Calculated minimum optical phonon frequency and maximum zone-centre phonon frequency without LO shift of crystals of space group Pmm2

I used SevenNet with SevenNet-0 to calculate the minimum optical phonon frequency and maximum zone-centre phonon frequency without LO shift for 6 crystals of space group Pmm2. The table gives the values I obtained. The mean atomic mass in the table is not a result of my calculations. It follows directly from the formula of each crystal.

| crystal | mean atomic mass (u) | min. optical phonon at Γ (cm⁻¹) | max. phonon at Γ, no LO shift (cm⁻¹) |
|---|---|---|---|
| AlBiAsP | 85.46 | 60.5 | 399 |
| Si5Ge6Sn | 57.91 | 52.4 | 335 |
| SrZr2PbO6 | 57.33 | -110.1 | 768 |
| BaTiTe2H2 | 73.74 | -181.1 | 1822 |
| ZrGeSn2O8 | 44.11 | -160.8 | 712 |
| Al3BAs2P2 | 37.94 | 87.1 | 614 |

Crystals with a higher minimum optical phonon frequency mostly have a lower maximum zone-centre phonon frequency without LO shift, though this is a tendency and not a strict rule. I noticed at least one case that does not fit. With 87.1 cm⁻¹, the minimum optical phonon frequency of Al3BAs2P2 is higher than the 52.4 cm⁻¹ of Si5Ge6Sn, but the maximum zone-centre phonon frequency without LO shift of Al3BAs2P2 is higher, at 614 cm⁻¹ against 335 cm⁻¹. Of all the crystals in the table, Al3BAs2P2 has the highest minimum optical phonon frequency (87.1 cm⁻¹) and BaTiTe2H2 the lowest (-181.1 cm⁻¹).

Some frequencies in the table are negative. These are imaginary frequencies, and they show that the structure is not stable as it is.